A table of sheets that contain selenium and their effective hole mass and minimum direct gap

We calculated the effective hole mass and minimum direct gap of 10 sheets that contain selenium. The method was LDA, and the program was GPAW. The results fill the table below. A separate method, rev-vdW-DF2, was used earlier to relax the crystal structures.

```
crystal             form  hole mass (mₑ)  minimum direct gap (eV)
ZnSnSeS         2 layers            1.75                     1.36
MoTeSe          3 layers            0.80                     1.22
Mo2SeS3     single layer            0.61                     1.65
GeSnSeS         3 layers            0.55                     1.02
Ge4TeSeS2       2 layers            0.52                     0.88
WTeSe       single layer            0.45                     1.37
Sn4Te2SeS   single layer            0.34                     0.72
Ge2TeSe         3 layers            0.29                     0.44
ScGe2SbSe5  single layer            0.26                     0.74
Sn2TeSe     single layer            0.10                     0.47
```

The minimum direct gap ranges from 0.44 eV for Ge2TeSe up to 1.65 eV for Mo2SeS3. There is a clear trend. A larger effective hole mass tends to come with a larger minimum direct gap. A few crystals may break it. The tendency does not hold for ZnSnSeS and Mo2SeS3. With 1.75 mₑ against 0.61 mₑ, ZnSnSeS has the larger effective hole mass, but with 1.36 eV against 1.65 eV, its minimum direct gap is smaller. Split the table in two. The 4 crystals that contain germanium average 0.77 eV in minimum direct gap, the rest 1.13 eV.